**Computed distance to the site's neighbours, density of states near the Fermi level and change in volume per atom for point defects in crystals that contain titanium**

The following table gives the distance to the site's neighbours, density of states near the Fermi level and change in volume per atom of 20 point defects in crystals that contain titanium, as calculated with PBEsol in the unnamed plane-wave code.

```
crystal,crystal structure,defect,mean distance to neighbours (Å),DOS within 0.4 eV of the Fermi level (states/eV per atom),change in volume (%)
TiAu2,I4/mmm,"Pd-doped, cell of 27 atoms",2.7728,0.68,-0.6
Hf4TiC5,R-3m,20% B,2.3401,0.18,2.2
HfTi4N5,R-3m,"Na-doped, cell of 40 atoms",2.2466,0.37,-0.4
TiS,NiAs type,4.17% Se,2.5137,0.56,0.6
Ti2GaC,P6_3/mmc,"Si-doped, cell of 32 atoms",2.9026,0.36,-0.7
Ti4Si3Ge,Fmmm,8.33% As,2.8047,0.63,1.2
TiPt8,I4/mmm,6.25% Au,2.8012,0.80,0.8
Ti10Ga6C,P-31m,"Zn-doped, cell of 51 atoms",2.8098,0.95,-0.1
ZrTiCu2,Cm,25% Ag,2.7091,0.96,0.0
TiSi,Pnma,"Pt-doped, cell of 32 atoms",2.5977,0.51,1.4
Ti,hcp,"Ru-doped, cell of 36 atoms",2.8322,1.33,-0.9
TiAl2NiCu4,Pmmm,"25% Ge, +1% biaxial strain in the (010) plane",2.6714,0.57,0.9
Ti3In,P6_3/mmc,"Hf-doped, cell of 24 atoms",2.9502,1.23,1.2
Hf2Ti4C3N3,Cm,25% Fe,2.1305,0.35,-2.3
Ti2Pd,I4/mmm,5.56% Pt,2.7078,0.76,0.0
Ti2SnC,P6_3/mmc,"25% B, +1.6% biaxial strain in the (0001) plane",2.1808,0.45,0.6
Ti5Sn3,P6_3/mcm,"Al-doped, cell of 32 atoms",2.8234,0.90,-0.9
TiPtSi2,Pm,"Au-doped, cell of 32 atoms",2.7274,0.59,0.7
TiAl6W,P4/mmm,"V-doped, cell of 32 atoms",2.7592,0.33,-0.2
TiC,rock salt,"Ge-doped, cell of 54 atoms",2.3410,0.18,2.3
```

On the whole, the distance to the site's neighbours increased with the density of states near the Fermi level, so that crystals with a higher density of states near the Fermi level mostly had a larger distance to the site's neighbours. This did not hold for ZrTiCu2 with 25% Ag and Si-doped Ti2GaC. The density of states near the Fermi level of ZrTiCu2 with 25% Ag, 0.96 states/eV per atom, exceeded that of Si-doped Ti2GaC, 0.36 states/eV per atom, but the distance to the site's neighbours of ZrTiCu2 with 25% Ag was smaller, at 2.7091 Å against 2.9026 Å.